Computed density of states near the Fermi level, density, lattice parameter a and Fermi velocity for a set of crystals of space group F-43m

For each of 11 crystals of space group F-43m, the workflow calculated the density of states near the Fermi level, density, lattice parameter a and Fermi velocity with rev-vdW-DF2, using CP2K. The results are collected in the following table.

```
crystal  DOS within 0.2 eV of the Fermi level (states/eV per atom)  density (g/cm³)  a (Å)  mean Fermi velocity (×10⁵ m/s)
Li2GaPd                                                      0.365              5.6   6.08                             8.5
Li2AlPd                                                      0.370              4.3   6.09                             8.5
AlCu2Ag                                                      0.268              7.7   6.10                            12.5
Li2InIr                                                      0.322              8.5   6.31                             7.7
InCu2Ag                                                      0.273              9.0   6.36                            12.8
Li2PtSb                                                      0.320              8.5   6.38                             7.9
TaW2Mo                                                       0.430             16.5   6.38                             7.5
Li2InPd                                                      0.378              6.0   6.39                             8.8
Li2AuSn                                                      0.256              7.8   6.55                            10.5
Li2CdAg                                                      0.375              5.5   6.56                             9.1
Sc2AlAg                                                      1.435              4.8   6.78                             1.5
```

Among all entries, InCu2Ag shows the highest Fermi velocity and Sc2AlAg the lowest Fermi velocity, with values of 12.8 ×10⁵ m/s and 1.5 ×10⁵ m/s respectively. As a broad tendency, the crystals with a higher density of states near the Fermi level are the ones with a lower Fermi velocity, though not in every case. Not every pair fits the tendency. The density of states near the Fermi level of Li2InPd (0.378 states/eV per atom) is higher than that of Li2InIr (0.322 states/eV per atom), but the Fermi velocity of Li2InPd, 8.8 ×10⁵ m/s, is higher than the 7.7 ×10⁵ m/s found for Li2InIr.